Computed density of states near the Fermi level and Fermi velocity for crystals of space group P4/mmm

I ran AM05 calculations in VASP for 10 crystals of space group P4/mmm, and the table below gives the density of states near the Fermi level and Fermi velocity that came out of them. For the structures, I took the ones previously relaxed with PBEsol. The column with the mean atomic mass needs no calculation, as it is fixed by the formula.

| crystal | DOS within 0.2 eV of the Fermi level (states/eV per atom) | mean Fermi velocity (×10⁵ m/s) | mean atomic mass (u) |
|---|---|---|---|
| Al2NiCu | 0.2 | 8.8 | 44 |
| TaNbC2 | 0.3 | 8.7 | 74 |
| Al2NiRu | 0.4 | 5.3 | 53 |
| SrPdO2 | 0.5 | 2.5 | 57 |
| TiAl2Cu | 0.6 | 3.8 | 41 |
| FeNi | 0.6 | 4.6 | 57 |
| TiGa | 0.7 | 4.2 | 59 |
| MnFe3 | 1.1 | 2.4 | 56 |
| MnFe2Co | 1.1 | 2.0 | 56 |
| NiRu | 1.3 | 3.8 | 80 |

The Fermi velocity tends to move opposite to the density of states near the Fermi level, in the sense that crystals whose density of states near the Fermi level is higher mostly have a lower Fermi velocity. An example that does not follow the pattern is TiGa, whose density of states near the Fermi level of 0.7 states/eV per atom exceeds the 0.5 states/eV per atom of SrPdO2, while the Fermi velocity of TiGa (4.2 ×10⁵ m/s) is higher than that of SrPdO2 (2.5 ×10⁵ m/s). The density of states near the Fermi level ranges from 0.2 states/eV per atom for Al2NiCu up to 1.3 states/eV per atom for NiRu. The mean density of states near the Fermi level is 0.4 states/eV per atom for the 3 crystals that contain aluminium and 0.8 states/eV per atom for all the others.